The table lists the density of states near the Fermi level and surface energy of 11 films that contain niobium, all calculated with PBE in CP2K.

| crystal | crystal structure | film | DOS within 0.2 eV of the Fermi level (states/eV per atom) | surface energy (J/m²) |
|---|---|---|---|---|
| Ti3Ta2NbC6(100) | C2/m | 4.7 Å | 0.482 | 3.675 |
| Ta2NbCN2(010) | Amm2 | 4.6 Å | 1.015 | 3.249 |
| TaNbCN(010) | Cm | 6.0 Å | 0.658 | 2.796 |
| TaNb3V2N6(10-10) | P-62m | 4.3 Å | 0.829 | 2.746 |
| Nb2CN(100) | Imm2 | 9.0 Å | 0.600 | 2.704 |
| NbVP2(010) | Imm2 | 9.9 Å | 0.693 | 2.590 |
| TaNb3(110) | Fm-3m | 7.0 Å | 1.397 | 2.224 |
| Ta2NbGe6(001) | C222 | 20.4 Å | 0.562 | 1.729 |
| TiNbSi2(010) | Immm | 6.8 Å | 0.767 | 1.319 |
| Nb3Te4(0001) | P6_3/m | 5.5 Å | 0.606 | 0.682 |
| Nb2Se3(010) | P2_1/m | 3.4 Å | 1.076 | 0.607 |

The density of states near the Fermi level ranges from 0.482 states/eV per atom for Ti3Ta2NbC6(100) up to 1.397 states/eV per atom for TaNb3(110). Knowing the density of states near the Fermi level of one of these crystals tells us little about its surface energy.